r2SCAN calculations performed in VASP provide the maximum atomic spin moment, gap between filled and empty levels and change in volume per atom of the 13 point defects in crystals that contain sodium collected here.

```
crystal,crystal structure,defect,max. spin moment of an atom (μB),gap between filled and empty levels (eV),change in volume (%)
Na2PdC2,P-3m1,"Rh-doped, cell of 30 atoms",0.7,0.000,0.48
NaCrSe2,R-3m,"Mg-doped, cell of 28 atoms",3.3,0.000,-1.24
KNa2AsO4,I-42m,"Si-doped, cell of 32 atoms",0.2,0.000,-0.54
NaCl,rock salt,"S-doped, cell of 32 atoms",0.5,0.000,0.73
K3NaCr2O8,P-3m1,"Sr-doped, cell of 28 atoms",0.7,0.000,-2.05
Na2CdSiO4,C222_1,"In-doped, cell of 32 atoms",0.2,0.029,2.91
NaCrS2,R-3m,12.5% P,3.1,0.093,0.71
Na3AsSe3,R3c,"Sn-doped, cell of 28 atoms",0.2,0.431,0.86
NaTlO2,R-3m,"N-doped, cell of 28 atoms",0.5,0.549,0.74
NaSnN,P6_3mc,"In-doped, cell of 24 atoms",0.2,0.669,0.83
NaHF2,R-3m,"Pb-doped, cell of 32 atoms",0.3,0.971,9.05
NaNO3,R-3c,8.33% F,0.3,1.518,2.35
Na2PHO4,P2_1,"Cl-doped, cell of 32 atoms",0.3,1.578,7.72
```

Gap between filled and empty levels and change in volume per atom are positively correlated in this set: crystals whose gap between filled and empty levels is larger mostly have a larger change in volume per atom. This does not apply to every pair. N-doped NaTlO2 has a larger gap between filled and empty levels than In-doped Na2CdSiO4 (0.549 eV and 0.029 eV) and nevertheless a smaller change in volume per atom (0.74 % and 2.91 %). Separating the 3 crystals that contain chromium from the others gives mean gaps between filled and empty levels of 0.031 eV and 0.575 eV, respectively.